### Maximum shift of a host atom and defect formation energy for a set of point defects in crystals that contain oxygen

Listed below are 11 point defects in crystals that contain oxygen, each with its maximum shift of a host atom and defect formation energy, all calculated with PBE as implemented in VASP.

```
crystal,crystal structure,defect,max. shift of a host atom (Å),defect formation energy (eV)
Cd2Sn3O8,C2/m,"Cd-on-Sn antisite (site 2 of 2), cell of 26 atoms",0.1,5.0
K2TaNbO6,P4mm,"O vacancy (next to 2 Ta), cell of 29 atoms",0.2,5.9
SrCaAl2O6,P4/mmm,"O vacancy (site 1 of 2), cell of 29 atoms",0.2,-0.3
CdO,rock salt,"O vacancy, cell of 31 atoms",0.0,2.6
ZrHf2TiO8,Pmm2,"Hf vacancy (site 1 of 2), cell of 23 atoms",0.3,17.7
AlGa3O6,Cm,"Al-on-Ga antisite (site 3 of 3), cell of 30 atoms",0.1,-2.9
MgZnO2,Pmc2_1,"Mg vacancy, cell of 31 atoms",0.4,8.1
SnSiO4,P2_1,"O interstitial, cell of 25 atoms",0.9,1.3
Mg5ZnO6,C2/m,"O vacancy (next to 6 Mg), cell of 35 atoms",0.0,6.6
Sr2CaO3,P-3m1,"O vacancy (next to 6 Sr), −2.4% biaxial strain in the (0001) plane, cell of 23 atoms",0.0,6.6
Mg5Zn2O7,C2/m,"H interstitial, cell of 29 atoms",0.2,3.0
```

Within this set of crystals, the maximum shift of a host atom does not appear to depend on the defect formation energy in any systematic way. Within this set, the highest defect formation energy belongs to the Hf vacancy in ZrHf2TiO8 (17.7 eV), while the lowest defect formation energy is found for the Al-on-Ga antisite in AlGa3O6 (-2.9 eV). The defects considered are neutral, and their energies refer to atoms exchanged with the pure elements.